Computed ionisation energy, band gap and electron affinity for films that contain phosphorus

This table collects AM05 results for the ionisation energy, band gap and electron affinity of 11 films that contain phosphorus. I performed the calculations with SIESTA. The geometries come from an earlier relaxation with PBE, not from the method used for the properties.

| crystal | crystal structure | film | ionisation energy (eV) | band gap (eV) | electron affinity (eV) |
|---|---|---|---|---|---|
| Ga2BiP(11-20) | R3m | 4.2 Å | 4.748 | 1.39 | 3.4 |
| Al4SbAs2P(11-20) | R3m | 10.2 Å | 4.817 | 0.47 | 4.3 |
| GaInAsP(010) | Pmc2_1 | 7.2 Å | 4.819 | 1.17 | 3.7 |
| In3As2P(11-20) | P3m1 | 8.6 Å | 4.934 | 1.05 | 3.9 |
| In5AsP4(11-20) | R3m | 8.5 Å | 5.018 | 1.28 | 3.7 |
| Al2GaAs2P(010) | Imm2 | 18.0 Å | 5.130 | 1.02 | 4.1 |
| Al3AsP2(11-20) | P3m1 | 5.9 Å | 5.248 | 0.28 | 5.0 |
| Al5As3P2(11-20) | R3m | 6.0 Å | 5.255 | 0.27 | 5.0 |
| Al2In3P5(11-20) | R3m | 8.2 Å | 5.338 | 1.47 | 3.9 |
| Al2GaP3(11-20) | P3m1 | 7.8 Å | 5.409 | 1.31 | 4.1 |
| GaInP2(11-20) | P3m1 | 4.0 Å | 5.465 | 1.94 | 3.5 |

I find a mean electron affinity of 4.4 eV for the 6 crystals that contain aluminium, and of 3.6 eV for all others. I observe a tendency for the band gap to decrease as the electron affinity increases, with some exceptions. An exception is found for Al2In3P5(11-20) and GaInAsP(010): the electron affinity of Al2In3P5(11-20) is larger (3.9 eV against 3.7 eV), yet its band gap is larger (1.47 eV against 1.17 eV). Al2GaP3(11-20) is a further exception: its electron affinity is larger than that of In3As2P(11-20) (4.1 eV against 3.9 eV), yet its band gap is larger than that of In3As2P(11-20) (1.31 eV against 1.05 eV).